The 18 crystals that contain boron below are listed with their formation energy and mean nearest-neighbour distance, computed by r2SCAN+rVV10 in the unnamed plane-wave code. The mean atomic mass is not a calculated result. It follows from the chemical formula.

```
crystal            mean atomic mass (u)  formation energy (eV/atom)  mean nearest-neighbour distance (Å)
ScB2N3 (R32)                       18.1                      -1.000                                 1.55
Al4B2Sb3N3 (P3m1)                  44.7                      -0.076                                 2.05
GaBPN (Amm2)                       31.4                       0.132                                 1.79
InBPN (Amm2)                       42.7                       0.546                                 1.90
In2B3As2N3 (R3m)                   45.4                       0.086                                 1.82
ScBO3 (R-3c)                       20.8                      -3.330                                 1.53
BN (zinc blende)                   12.4                      -1.387                                 1.56
Ni2B (I4/mcm)                      42.7                      -0.298                                 2.11
Ta8Nb2B5 (C2/m)                   112.5                      -0.410                                 2.24
B2PN (P-6m2)                       16.7                       0.107                                 1.68
B4SbN3 (Amm2)                      25.9                      -0.032                                 1.53
MnB (I4_1/amd)                     32.9                      -0.513                                 1.99
Sc6BN7 (C2/m)                      27.0                      -1.643                                 2.12
ScB3N4 (Imm2)                      16.7                      -0.612                                 1.52
AlBPN (Amm2)                       20.7                      -0.214                                 1.76
AlBO3 (R-3c)                       17.2                      -3.015                                 1.49
GaB5PN5 (P3m1)                     18.7                      -0.462                                 1.64
Ga3B5P2N6 (P3m1)                   25.6                       0.087                                 1.73
```

Crystals with a higher mean atomic mass tend to have a larger mean nearest-neighbour distance. The trend does not hold for In2B3As2N3 relative to Sc6BN7: mean atomic mass 45.4 u against 27.0 u, mean nearest-neighbour distance 1.82 Å against 2.12 Å. The crystal with the higher mean atomic mass thus has the smaller mean nearest-neighbour distance.

A further exception is ScBO3. Its mean atomic mass of 20.8 u is higher than the 16.7 u of B2PN, yet its mean nearest-neighbour distance of 1.53 Å is smaller than the 1.68 Å of B2PN. No crystal in the table exceeds Ta8Nb2B5 in mean nearest-neighbour distance (2.24 Å), and none falls below AlBO3 (1.49 Å). Replacing one element by the next heavier member of its group raises the mean nearest-neighbour distance each time (AlBPN 1.76 Å, GaBPN 1.79 Å, InBPN 1.90 Å).